### Electron affinity, minimum direct gap and ionisation energy of films with (010) faces

The table below lists the electron affinity, minimum direct gap and ionisation energy of 6 films with (010) faces, calculated with rSCAN in VASP 6.6.1. The crystal structures had been relaxed with PBE before these calculations.

| crystal | crystal structure | film | electron affinity (eV) | minimum direct gap (eV) | ionisation energy (eV) |
|---|---|---|---|---|---|
| TiSiO4(010) | Cmmm | 12.7 Å | 6.7 | 1.4 | 8.103 |
| HfO2(010) | Pca2_1 | 15.2 Å | 3.5 | 4.0 | 7.454 |
| Y2O3(010) | Pbcn | 11.6 Å | 2.4 | 3.4 | 5.675 |
| Sb2Te2Se(010) | Pm | 14.7 Å | 4.6 | 0.6 | 5.094 |
| Pb5SeS4(010) | C2/m | 4.3 Å | 3.1 | 2.1 | 5.077 |
| Si3Ge(010) | Imm2 | 19.3 Å, H-capped | 4.0 | 0.8 | 4.603 |

The minimum direct gap was largest for HfO2(010) (4.0 eV) and smallest for Sb2Te2Se(010) (0.6 eV). On the whole, the electron affinity tended to be smaller where the minimum direct gap was larger. An exception to this was found in TiSiO4(010) compared with Sb2Te2Se(010): 1.4 eV against 0.6 eV for the minimum direct gap, which is larger for TiSiO4(010), but 6.7 eV against 4.6 eV for the electron affinity, which is larger for TiSiO4(010). We split the table into the 3 crystals that contain oxygen and the rest. Their mean minimum direct gaps were 2.9 eV and 1.2 eV.